# Crystals with the rock-salt structure: lattice parameters a

This table holds calculated lattice parameters a for 6 crystals with the rock-salt structure. The method was PBE, and the program was the unnamed code. Mean atomic mass comes from the formula, not from the calculations.

\begin{tabular}{lrr}
\hline
crystal & a (Å) & mean atomic mass (u) \\
\hline
NiO & 4.217 & 37.35 \\
MoN & 4.336 & 54.98 \\
LaN & 5.310 & 76.46 \\
BeS & 4.629 & 20.54 \\
LuN & 4.762 & 94.49 \\
YAs & 5.825 & 81.91 \\
\hline
\end{tabular}

In most cases, where the lattice parameter a is larger, the mean atomic mass is higher. Not all pairs follow the trend. LaN has a larger lattice parameter a than LuN (5.310 Å vs. 4.762 Å). Its mean atomic mass is lower, though: 76.46 u vs. 94.49 u. Of all entries, YAs shows the largest lattice parameter a, 5.825 Å. At the other end is NiO, with 4.217 Å.